**Calculated densities of states near the Fermi level of crystals of space group P4/nmm**

The table lists the densities of states near the Fermi level of 6 crystals of space group P4/nmm. The values were calculated with PBEsol+SOC in VASP. Before the calculations, all structures were relaxed with r2SCAN. The mean atomic mass comes from the formula alone, not from the calculations.

```
crystal  mean atomic mass (u)  DOS within 0.2 eV of the Fermi level (states/eV per atom)
CdHgO2                     86                                                        0.1
CrWAsO                     82                                                        0.3
CrWPO                      71                                                        0.4
CaFeSbF                    59                                                        0.3
CdCoO2                     51                                                        0.8
CaFeAsF                    47                                                        0.5
```

Of the crystals in the table, CdCoO2 has the highest density of states near the Fermi level, at 0.8 states/eV per atom. CdHgO2 has the lowest, at 0.1 states/eV per atom. Crystals with a higher density of states near the Fermi level mostly have a lower mean atomic mass. Compare CrWPO and CaFeSbF. The density of states near the Fermi level is 0.4 states/eV per atom for CrWPO and 0.3 states/eV per atom for CaFeSbF. The mean atomic mass is 71 u for CrWPO and 59 u for CaFeSbF. So CrWPO has the higher density of states near the Fermi level but the higher mean atomic mass.